## Table of distance to the site's neighbours, gap between filled and empty levels and maximum atomic spin moment for point defects in crystals that contain silicon

This table summarises the distance to the site's neighbours, gap between filled and empty levels and maximum atomic spin moment of 8 point defects in crystals that contain silicon. Each value comes from an r2SCAN calculation run in the unnamed plane-wave code.

```
crystal    crystal structure                      defect  mean distance to neighbours (Å)  gap between filled and empty levels (eV)  max. spin moment of an atom (μB)
LuScSi2O7                 C2   N-doped, cell of 33 atoms                             1.70                                       2.1                              0.53
SiO2                    Ibam   H-doped, cell of 54 atoms                             1.79                                       2.2                              0.13
ZnSiO3                  Imm2                     5.56% N                             1.81                                       1.3                              0.53
Si2GeO6                   C2                      25% Ga                             1.82                                       0.1                              0.22
MgSiO3                  Cmcm  In-doped, cell of 60 atoms                             2.08                                       0.0                              0.05
Si3SnO8                 Immm  Bi-doped, cell of 48 atoms                             2.10                                       0.1                              0.15
SiC                 wurtzite                    2.78% Au                             2.13                                       0.0                              0.43
BaSi2                   Pnma  Na-doped, cell of 24 atoms                             2.98                                       0.1                              0.16
```

Crystals with a larger distance to the site's neighbours generally have a smaller gap between filled and empty levels, although the trend is not without exceptions. Na-doped BaSi2 and In-doped MgSiO3 go against this tendency. Na-doped BaSi2 has the larger distance to the site's neighbours (2.98 Å against 2.08 Å), yet its gap between filled and empty levels is larger (0.1 eV against 0.0 eV).

The largest distance to the site's neighbours in the table belongs to Na-doped BaSi2, at 2.98 Å, and the smallest to N-doped LuScSi2O7, at 1.70 Å. A near-identical distance to the site's neighbours, 1.79 Å for H-doped SiO2 and 1.82 Å for Si2GeO6 with 25% Ga, does not bring a similar gap between filled and empty levels. The values are 2.2 eV and 0.1 eV.